The table below gives the formation energy, Debye temperature and mean nearest-neighbour distance of 11 crystals that contain germanium, calculated with PBEsol in VASP 6.6.1.

| crystal | formation energy (eV/atom) | elastic Debye temperature (K) | mean nearest-neighbour distance (Å) |
|---|---|---|---|
| BaSrGe (half-Heusler) | -0.48 | 162.9 | 3.359 |
| Ca2Ge (antifluorite) | -0.61 | 315.2 | 3.082 |
| Mg8GeSn3 (Pm-3m) | -0.22 | 326.5 | 2.839 |
| GeSe (rock salt) | -0.24 | 344.4 | 2.781 |
| ZrGe (rock salt) | -0.81 | 333.9 | 2.707 |
| TiPtGe (half-Heusler) | -0.90 | 325.2 | 2.563 |
| WMoSiGe (P3m1) | -0.12 | 436.4 | 2.509 |
| Co4Si3Ge (R3) | -0.61 | 589.5 | 2.313 |
| Ba3Al3Si2GeH3 (R3) | -0.52 | 373.6 | 2.143 |
| Si4GeC3 (P-43m) | 0.19 | 766.3 | 1.991 |
| ZrHfGe2O8 (I-4m2) | -2.69 | 543.2 | 1.811 |

The Debye temperature is highest for Si4GeC3 and lowest for BaSrGe, at 766.3 K and 162.9 K. There is a general tendency for the mean nearest-neighbour distance to be smaller where the Debye temperature is higher. For GeSe and TiPtGe the tendency is reversed. The Debye temperature is 344.4 K for GeSe and 325.2 K for TiPtGe, while the mean nearest-neighbour distance is 2.781 Å and 2.563 Å, so that the mean nearest-neighbour distance of GeSe is larger despite its higher Debye temperature. The 4 crystals that contain silicon have a mean Debye temperature of 541.5 K, the others one of 335.9 K.